Listed here are 10 crystals that contain niobium with their formation energy and mean nearest-neighbour distance, as calculated with r2SCAN in VASP.

```
crystal    structure  formation energy (eV/atom)  mean nearest-neighbour distance (Å)
TaNb            Cmmm                       0.003                               2.8630
NbPt2         I4/mmm                      -0.753                               2.7491
Nb2Re           Fmmm                      -0.176                               2.7207
Ta2NbRu4W       P4mm                      -0.180                               2.6980
TaNbAsP           Pc                      -0.872                               2.5572
HfTiNbN3       P-3m1                      -1.711                               2.1792
Hf3Nb2O10     I4/mmm                      -3.329                               2.1657
Sr2ScNbO6     P4/mmm                      -3.394                               2.1354
Ta2NbN3           P3                      -1.378                               2.0849
Ti2NbWO8        Immm                      -2.866                               1.9751
```

The formation energy ranges from -3.394 eV/atom for Sr2ScNbO6 to 0.003 eV/atom for TaNb. Where one crystal has a higher formation energy than another, its mean nearest-neighbour distance is usually larger too. Ta2NbN3 has a higher formation energy than Hf3Nb2O10 (-1.378 eV/atom against -3.329 eV/atom), yet its mean nearest-neighbour distance is smaller: 2.0849 Å against 2.1657 Å. Ti2NbWO8 and Sr2ScNbO6 depart from the tendency as well. Although Ti2NbWO8 has the higher formation energy of the two (-2.866 eV/atom versus -3.394 eV/atom), its mean nearest-neighbour distance (1.9751 Å) is smaller than that of Sr2ScNbO6 (2.1354 Å). I compared the 3 crystals that contain oxygen with the remainder. Their mean formation energy is -3.196 eV/atom, that of the others -0.724 eV/atom.